For 9 crystals that contain silicon, the table gives minimum direct gaps. The values come from RPBE calculations that I run in GPAW. The structures come from an earlier relaxation with LDA, not with the method used here. The mean atomic mass is taken from the formula, not from the calculations.

```
crystal,structure,mean atomic mass (u),minimum direct gap (eV)
Si11Sn,R3,36,0.944
SnSiO4,C2,35,3.278
SnSiO4,P-6m2,35,3.096
YNbSiGeO8,I-4m2,34,3.286
SiGeO4,P-6m2,27,4.478
Si2GeO6,C2,25,5.285
SiC,R-3m,20,1.811
Si2N2O,Cmc2_1,20,5.340
Si2CO6,C2,18,6.865
```

On the whole, the minimum direct gap falls as the mean atomic mass rises: where the mean atomic mass is higher, the minimum direct gap tends to be smaller. Compare YNbSiGeO8 with SiC. The mean atomic mass is 34 u for YNbSiGeO8 and 20 u for SiC. The minimum direct gap is 3.286 eV and 1.811 eV. So YNbSiGeO8 has the higher mean atomic mass and yet the larger minimum direct gap. Si11Sn has the smallest minimum direct gap, 0.944 eV, and Si2CO6 the largest, 6.865 eV. Averaged over the crystals that contain tin, 3 in all, the minimum direct gap is 2.439 eV. For the rest it is 4.511 eV.